**Comparing volume per atom and density in crystals of space group Cc**

The table below collects the volume per atom and density for 16 crystals of space group Cc, computed with PET-OMAD-S in UPET. As for the mean atomic mass, that's read straight off the formula rather than computed.

<table>
<tr><th>crystal</th><th>mean atomic mass (u)</th><th>volume per atom (Å³)</th><th>density (g/cm³)</th></tr>
<tr><td>Sr2Hf2Pb2As</td><td>145.9</td><td>27.5</td><td>8.8</td></tr>
<tr><td>TiAl2WSn2</td><td>87.2</td><td>19.5</td><td>7.4</td></tr>
<tr><td>HfSiGeN4</td><td>47.9</td><td>11.4</td><td>7.0</td></tr>
<tr><td>GeSn3</td><td>107.2</td><td>28.5</td><td>6.2</td></tr>
<tr><td>GaIn2Sb3</td><td>110.8</td><td>32.4</td><td>5.7</td></tr>
<tr><td>SiGeSnN4</td><td>39.4</td><td>11.9</td><td>5.5</td></tr>
<tr><td>In2CdSnAs3P</td><td>89.6</td><td>27.4</td><td>5.4</td></tr>
<tr><td>AlAgTeSe</td><td>85.4</td><td>26.9</td><td>5.3</td></tr>
<tr><td>Ge2SiN4</td><td>32.8</td><td>10.7</td><td>5.1</td></tr>
<tr><td>AlIn2As3</td><td>80.2</td><td>26.3</td><td>5.1</td></tr>
<tr><td>Ti2N2O</td><td>27.9</td><td>10.2</td><td>4.5</td></tr>
<tr><td>Al2GaAs3</td><td>58.1</td><td>22.9</td><td>4.2</td></tr>
<tr><td>MgZnSeS</td><td>50.2</td><td>22.5</td><td>3.7</td></tr>
<tr><td>HfSnO4</td><td>60.2</td><td>28.9</td><td>3.5</td></tr>
<tr><td>SnSiO4</td><td>35.1</td><td>17.2</td><td>3.4</td></tr>
<tr><td>SiC</td><td>20.0</td><td>10.7</td><td>3.1</td></tr>
</table>

If we look down the volume per atom column, GaIn2Sb3 has the largest volume per atom, 32.4 Å³, while Ti2N2O has the smallest volume per atom, 10.2 Å³. There's a trend here: go to a larger volume per atom and the mean atomic mass tends to be higher too. Take HfSnO4 and TiAl2WSn2, though. The volume per atom of HfSnO4 is larger, 28.9 Å³ to 19.5 Å³, but its mean atomic mass, at 60.2 u, is lower than the 87.2 u of TiAl2WSn2. In volume per atom, Sr2Hf2Pb2As and In2CdSnAs3P are almost level, 27.5 Å³ against 27.4 Å³. In mean atomic mass they are clearly apart, 145.9 u against 89.6 u. Here's one grouping: 4 crystals that contain nitrogen, with a mean volume per atom of 11.1 Å³, and the others, with a mean of 24.2 Å³.